### Table: surface energy and mean nearest-neighbour distance, films with (11-20) faces

Calculated surface energy and mean nearest-neighbour distance for 10 films with (11-20) faces (PET-MAD-S 1.6, UPET).

```
crystal          crystal structure    film  surface energy (J/m²)  mean nearest-neighbour distance (Å)
AlAg(11-20)                   R-3m   7.4 Å                   1.05                                 2.74
Pb2TeSe(11-20)                R-3m   4.4 Å                   0.22                                 2.88
AlGaPN(11-20)                  R3m   7.0 Å                   0.59                                 1.91
WMoC(11-20)                   P3m1   7.6 Å                   3.40                                 2.07
Rh(11-20)                      hcp   6.8 Å                   2.55                                 2.58
TaC(11-20)                 WC type  10.6 Å                   2.79                                 2.18
Ag2F(11-20)              CdI2 type   4.4 Å                   0.78                                 2.40
MoB2(11-20)                 P6/mmm  13.6 Å                   1.97                                 1.95
BeSnAs2(11-20)                 R3m   5.9 Å                   0.76                                 2.33
CaZn2As2(11-20)              P-3m1   6.3 Å                   0.79                                 2.56
```

Range of surface energy: from 0.22 J/m² for Pb2TeSe(11-20) up to 3.40 J/m² for WMoC(11-20). Between the mean nearest-neighbour distance and the surface energy there is no clear connection in this set. Rh(11-20) and CaZn2As2(11-20) have nearly the same mean nearest-neighbour distance (2.58 Å and 2.56 Å) but clearly different surface energies (2.55 J/m² and 0.79 J/m²).